## Crystals of two elements: volume per atom and density

The table lists the volume per atom and density of 9 crystals of two elements, as calculated with PBE in the unnamed code. The mean atomic mass is not a calculated result but follows from the formula.

```
crystal   structure  volume per atom (Å³)  density (g/cm³)  mean atomic mass (u)
BeSi3    Cu3Au type                 12.79            3.027                    23
CaO       CsCl type                 12.63            3.687                    28
NiSi3    Cu3Au type                 13.12            4.524                    36
Si3Te        P6/mmm                 19.98            4.402                    53
HfO2             C2                 11.40           10.223                    70
Ga2As5         Cmmm                 21.59            5.649                    73
Zr4Ag        P6/mmm                 30.88            5.084                    95
Ta2F            P-1                 17.17           12.281                   127
HfPb2        P6/mmm                 26.86           12.217                   198
```

Where the density is higher, the mean atomic mass is usually higher too. This does not hold for HfO2 and Zr4Ag. The density of HfO2 is higher, 10.223 g/cm³ against 5.084 g/cm³, while its mean atomic mass is lower, 70 u against 95 u. The atoms of Zr4Ag occupy more volume than those of HfO2 (30.88 Å³ against 11.40 Å³). This is why Zr4Ag is the less dense crystal, even though its atoms are heavier. Ta2F has the highest density of the table, 12.281 g/cm³, and BeSi3 the lowest, 3.027 g/cm³. Slightly too low densities are to be expected with PBE, since it usually gives volumes slightly larger than measured.